# Calculated minimum direct gap, effective electron mass and effective hole mass of crystals that contain calcium

Each row is one of 9 crystals that contain calcium, and the columns give its minimum direct gap, effective electron mass and effective hole mass as calculated with WC using FLEUR MaX-R8.1. All structures had first been relaxed with a separate method, PBEsol.

| crystal | structure | minimum direct gap (eV) | electron mass (mₑ) | hole mass (mₑ) |
|---|---|---|---|---|
| CaHfAl2O6 | Imm2 | 4.19 | 1.09 | 1.249 |
| Ca3BiCl3 | Pm-3m | 1.65 | 0.42 | 0.313 |
| Ca2PCl | R-3m | 1.64 | 0.46 | 0.697 |
| CaBe2P2 | P-3m1 | 1.36 | 0.42 | 0.265 |
| CaPbSe2 | R-3m | 1.26 | 0.19 | 0.268 |
| CaZnSe2 | P3m1 | 1.34 | 0.14 | 0.640 |
| BaCa2S3 | P-3m1 | 2.43 | 0.42 | 0.483 |
| CaMg2Sb2 | P-3m1 | 1.39 | 0.30 | 0.210 |
| RbCaBr3 | cubic perovskite | 4.39 | 0.35 | 1.320 |

The minimum direct gap ranges from 1.26 eV for CaPbSe2 up to 4.39 eV for RbCaBr3. There is a clear tendency in the table. Crystals whose minimum direct gap is larger usually have an effective hole mass that is larger. Not every pair follows this. For Ca3BiCl3 and CaZnSe2 the minimum direct gap is 1.65 eV and 1.34 eV, and the effective hole mass is 0.313 mₑ and 0.640 mₑ, so Ca3BiCl3 has the larger minimum direct gap but the smaller effective hole mass. The same happens with BaCa2S3 and Ca2PCl: the minimum direct gap of BaCa2S3 is larger (2.43 eV against 1.64 eV), but its effective hole mass of 0.483 mₑ is smaller than the 0.697 mₑ of Ca2PCl.